We report the density, formation energy and mean nearest-neighbour distance of 10 crystals that contain bismuth, calculated at the PBEsol level with VASP. Values of the mean atomic mass are derived from the formula rather than from the calculations.

```
crystal,density (g/cm³),formation energy (eV/atom),mean atomic mass (u),mean nearest-neighbour distance (Å)
LiScNbBiO6 (Pm),5.61,-2.50,45.0,1.9703
AlBiO3 (R-3c),8.80,-2.19,56.8,2.0029
Nb2CuBiO6 (Pmm2),7.69,-1.87,55.4,2.0371
La3Al2BiO9 (P4/mmm),7.10,-2.72,54.9,2.0776
Al2Ga3Bi2P3 (R3m),5.25,-0.09,77.4,2.4354
V3BiSb (R-3m),9.08,-0.01,96.7,2.6763
IrBi2 (P2_1/c),13.74,-0.02,203.4,2.7128
In2BiSb (P2_1/m),8.18,0.00,140.1,3.0383
BaSr3Hg2Bi4 (Cm),7.61,-0.71,163.7,3.1157
GaTlBi2 (P-4m2),10.35,0.06,173.0,3.2312
```

In broad terms, the mean atomic mass tends to be higher where the density is higher. One exception is AlBiO3 relative to BaSr3Hg2Bi4. The density is 8.80 g/cm³ for AlBiO3 and 7.61 g/cm³ for BaSr3Hg2Bi4, but the mean atomic mass of AlBiO3, 56.8 u, is lower than the 163.7 u of BaSr3Hg2Bi4. BaSr3Hg2Bi4 has the heavier atoms yet the lower density, a result attributable to its volume per atom of 35.736 Å³, compared with 10.722 Å³ for AlBiO3.